Surface energy, density of states near the Fermi level and work function of films with (101) faces that contain platinum

Here are 9 films with (101) faces that contain platinum. For each I give the surface energy, density of states near the Fermi level and work function as I calculated them at the PBEsol level with VASP.

```
crystal       crystal structure    film  surface energy (J/m²)  DOS within 0.2 eV of the Fermi level (states/eV per atom)  work function (eV)
Pt2Si(101)               I4/mmm   9.8 Å                   1.52                                                      0.281                5.04
Al4CuPt(101)             P4/mmm  10.1 Å                   1.36                                                      0.399                4.11
PtGe4(101)               P4/nbm   5.7 Å                   0.79                                                      0.401                4.56
PtPb4(101)               P4/nbm   4.4 Å                   0.48                                                      0.529                3.86
MnPt(101)                P4/mmm   8.9 Å                   1.69                                                      0.580                4.77
AlPt3(101)               I4/mcm   8.9 Å                   1.99                                                      0.872                5.28
FePt(101)                P4/mmm   6.5 Å                   2.10                                                      0.926                5.14
AuPt(101)                P4/mmm   3.7 Å                   1.58                                                      1.389                5.40
PdPt(101)                P4/mmm   6.7 Å                   1.82                                                      2.131                5.60
```

The spread in density of states near the Fermi level is set by PdPt(101), at 2.131 states/eV per atom, and Pt2Si(101), at 0.281 states/eV per atom. As far as I can see, density of states near the Fermi level and work function tend to rise together here. An exception I noticed is PtPb4(101): its density of states near the Fermi level of 0.529 states/eV per atom is above the 0.281 states/eV per atom of Pt2Si(101), but its work function, 3.86 eV, is smaller than the 5.04 eV I get for Pt2Si(101).